The formation energies in the following table are calculated values. They were obtained with PBE in GPAW for 10 crystals of space group R-3m. The mean atomic mass follows from the formula of each crystal, so it is not a calculated result.

```
crystal     formation energy (eV/atom)  mean atomic mass (u)
BP                              −0.327                 20.89
ZrNbC2                          −0.815                 52.04
Zr2CO                           −1.848                 52.61
AlCu2Ag                         −0.081                 65.49
Na5AuSb2                        −0.451                 69.43
BaPbCl2F2                       −2.295                 75.57
GaCu2Ag4Si                       0.111                 82.05
KLaBr4                          −2.021                 82.94
La2AlAg5                        −0.235                105.52
LaTaP2I2                        −0.288                105.93
```

The formation energy ranges from −2.295 eV/atom for BaPbCl2F2 to 0.111 eV/atom for GaCu2Ag4Si. For these crystals, knowing the mean atomic mass tells you little about the formation energy. If you split the table into the 3 crystals that contain silver and the rest, the mean formation energy is −0.068 eV/atom for the first group and −1.149 eV/atom for the second. Compare ZrNbC2 and Zr2CO. Their mean atomic mass is almost equal, at 52.04 u and 52.61 u, while the formation energy is −0.815 eV/atom for ZrNbC2 and −1.848 eV/atom for Zr2CO.